# Formation energy, lattice parameter c and lattice parameter b across crystals of space group Pnnm that contain tellurium

The table lists formation energy, lattice parameter c and lattice parameter b for 6 crystals of space group Pnnm that contain tellurium, calculated with PBEsol in VASP.

```
crystal  formation energy (eV/atom)  c (Å)  b (Å)
RhTe2                        -0.411  4.071  6.402
RuTe2                        -0.353  4.016  6.382
FeTe2                        -0.266  3.835  6.161
IrTe2                        -0.225  4.095  6.403
MoTe2                        -0.147  3.437  6.758
CrGeTe2                       0.054  4.038  7.176
```

- CrGeTe2 has the highest formation energy in the table, 0.054 eV/atom. The lowest formation energy, -0.411 eV/atom, belongs to RhTe2.
- Crystals with a larger lattice parameter b mostly have a higher formation energy.
- RhTe2 departs from this. Its lattice parameter b is larger than that of FeTe2 (6.402 Å against 6.161 Å), yet its formation energy is lower (-0.411 eV/atom against -0.266 eV/atom).